Values of effective hole mass and effective electron mass were calculated for 9 crystals of four elements using RPBE in GPAW and are tabulated here. Geometries come from a prior relaxation with r2SCAN.

```
crystal      structure  hole mass (mₑ)  electron mass (mₑ)
AlIn3As2P2          P1            0.16               0.064
Al5In3As4P4         P1            0.26               0.348
Al3InAs2P2          P1            0.29               0.349
Mg2HgPbSe4        P3m1            0.32               0.148
NbCu3Se3S          R3m            0.64               1.104
Hf2SiGeO8        I-4m2            2.68               0.598
Sr2CdSi2O7     P-42_1m            2.72               0.467
ZrHf2SiO8        I-4m2            2.83               0.639
Hf2TiSiO8        I-4m2            5.46               1.697
```

The effective electron mass mostly increases along with the effective hole mass, with some exceptions. Sr2CdSi2O7 is an exception to this: its effective hole mass is larger than that of NbCu3Se3S (2.72 mₑ against 0.64 mₑ), yet its effective electron mass is smaller (0.467 mₑ against 1.104 mₑ).

Crystals that contain silicon, 4 in total, average 3.42 mₑ in effective hole mass, compared with 0.33 mₑ for the remaining ones. The largest and smallest values of effective hole mass are found for Hf2TiSiO8 (5.46 mₑ) and AlIn3As2P2 (0.16 mₑ) respectively.